Computed values of minimum direct gap, electron affinity and surface energy for films that contain magnesium

The following table contains minimum direct gap, electron affinity and surface energy for 10 films that contain magnesium. The values were calculated with GPAW at the PBEsol level.

| crystal | crystal structure | film | minimum direct gap (eV) | electron affinity (eV) | surface energy (J/m²) |
|---|---|---|---|---|---|
| Mg2CdO3(100) | C2/m | 13.2 Å | 2.024 | 3.065 | 0.7 |
| MgSiO3(001) | C2/c | 9.8 Å | 3.217 | 3.124 | 1.1 |
| MgZn3SeS3(010) | Cm | 3.9 Å | 3.108 | 3.220 | 0.4 |
| Mg2Zn3Te5(100) | Imm2 | 8.8 Å | 2.095 | 3.372 | 0.3 |
| Mg3ZnS4(11-20) | P-6m2 | 6.3 Å | 2.258 | 3.425 | 0.5 |
| MgCd2S3(100) | Pmn2_1 | 6.1 Å | 2.173 | 3.823 | 0.5 |
| MgZnPI(11-20) | P3m1 | 8.5 Å | 1.668 | 4.008 | 0.3 |
| MgZrSb2(11-20) | R-3m | 4.0 Å | 0.916 | 4.229 | 0.7 |
| MgZn2CdO4(11-20) | P3m1 | 5.0 Å | 1.615 | 4.239 | 1.0 |
| MgCdSe2(110) | I-42d | 17.0 Å | 1.770 | 4.264 | 0.4 |

Crystals with a larger minimum direct gap tend to have a smaller electron affinity. Against this trend, the electron affinity of Mg3ZnS4(11-20) (3.425 eV) is larger than that of Mg2CdO3(100) (3.065 eV), even though the minimum direct gap of Mg3ZnS4(11-20) (2.258 eV) is larger than that of Mg2CdO3(100) (2.024 eV). A mean minimum direct gap of 2.513 eV is found for the 3 crystals that contain sulfur, compared with 1.901 eV for the remainder. Among the crystals listed, MgSiO3(001) has the largest minimum direct gap, at 3.217 eV, and MgZrSb2(11-20) the smallest, at 0.916 eV.